For 7 films that contain indium, the table gives the ionisation energy and band gap. The calculations used r2SCAN+D4 as implemented in the unnamed code. Structural relaxation had been done with PBEsol before these calculations.

```
crystal,crystal structure,film,ionisation energy (eV),band gap (eV)
In2PN(110),Pmc2_1,16.6 Å,5.4,0.6
GaIn3N4(11-20),R3m,8.6 Å,5.3,0.7
In2AsP(11-20),R3m,6.3 Å,5.3,0.7
GaIn2Sb2As(100),Imm2,8.8 Å,4.8,1.0
GaInSb2(11-20),R3m,4.5 Å,5.0,1.3
AlIn4Sb2P3(010),R3m,8.6 Å,5.2,1.3
InF3(11-20),R-3c,10.8 Å,10.1,3.7
```

We find no clear link between the band gap and the ionisation energy here. The highest ionisation energy in the table is that of InF3(11-20), 10.1 eV. The lowest is that of GaIn2Sb2As(100), 4.8 eV.